## Films with (110) faces: electron affinity, surface energy, ionisation energy and band gap

Calculations with r2SCAN in GPAW gave the electron affinity, surface energy, ionisation energy and band gap of 16 films with (110) faces, which are collected in this table.

<table>
<tr><th>crystal</th><th>crystal structure</th><th>film</th><th>electron affinity (eV)</th><th>surface energy (J/m²)</th><th>ionisation energy (eV)</th><th>band gap (eV)</th></tr>
<tr><td>SnO2(110)</td><td>rutile</td><td>13.5 Å</td><td>6.441</td><td>1.3</td><td>7.83</td><td>1.39</td></tr>
<tr><td>TiSnS4(110)</td><td>Imma</td><td>10.0 Å</td><td>5.357</td><td>0.3</td><td>6.50</td><td>1.14</td></tr>
<tr><td>BP(110)</td><td>zinc blende</td><td>11.2 Å</td><td>5.258</td><td>2.1</td><td>5.75</td><td>0.49</td></tr>
<tr><td>BAs(110)</td><td>zinc blende</td><td>22.0 Å</td><td>4.731</td><td>1.6</td><td>5.26</td><td>0.53</td></tr>
<tr><td>InN(110)</td><td>zinc blende</td><td>8.8 Å</td><td>4.728</td><td>1.5</td><td>5.32</td><td>0.59</td></tr>
<tr><td>ZrSnS4(110)</td><td>Imma</td><td>5.1 Å</td><td>4.660</td><td>0.4</td><td>6.25</td><td>1.59</td></tr>
<tr><td>ZnSiP2(110)</td><td>I-42d</td><td>9.5 Å</td><td>4.600</td><td>1.0</td><td>5.81</td><td>1.21</td></tr>
<tr><td>ZnSe(110)</td><td>zinc blende</td><td>12.0 Å</td><td>3.696</td><td>0.4</td><td>5.95</td><td>2.26</td></tr>
<tr><td>Pb2TeSe(110)</td><td>P4mm</td><td>12.7 Å</td><td>3.613</td><td>0.2</td><td>4.69</td><td>1.07</td></tr>
<tr><td>Ta2O5(110)</td><td>C2/c</td><td>9.1 Å</td><td>3.387</td><td>1.1</td><td>6.86</td><td>3.47</td></tr>
<tr><td>SrMgSe2(110)</td><td>P4/mmm</td><td>8.9 Å</td><td>3.149</td><td>0.3</td><td>4.72</td><td>1.57</td></tr>
<tr><td>AlN(110)</td><td>rock salt</td><td>21.5 Å</td><td>3.051</td><td>3.5</td><td>4.73</td><td>1.68</td></tr>
<tr><td>Na2Se(110)</td><td>antifluorite</td><td>14.5 Å</td><td>2.261</td><td>0.4</td><td>4.80</td><td>2.54</td></tr>
<tr><td>CuSi2N3(110)</td><td>Cmc2_1</td><td>9.5 Å</td><td>2.198</td><td>1.7</td><td>4.58</td><td>2.38</td></tr>
<tr><td>CaBrCl(110)</td><td>P2/m</td><td>14.2 Å</td><td>2.079</td><td>0.3</td><td>7.22</td><td>5.14</td></tr>
<tr><td>NaBr(110)</td><td>rock salt</td><td>6.3 Å</td><td>1.859</td><td>0.3</td><td>6.05</td><td>4.19</td></tr>
</table>

Where the electron affinity was larger, the band gap was usually smaller. One counterexample was SnO2(110), whose electron affinity of 6.441 eV was larger than that of InN(110), at 4.728 eV. Its band gap, 1.39 eV, was nevertheless larger than the 0.59 eV found for InN(110). The band gap ranged from 0.49 eV for BP(110) to 5.14 eV for CaBrCl(110).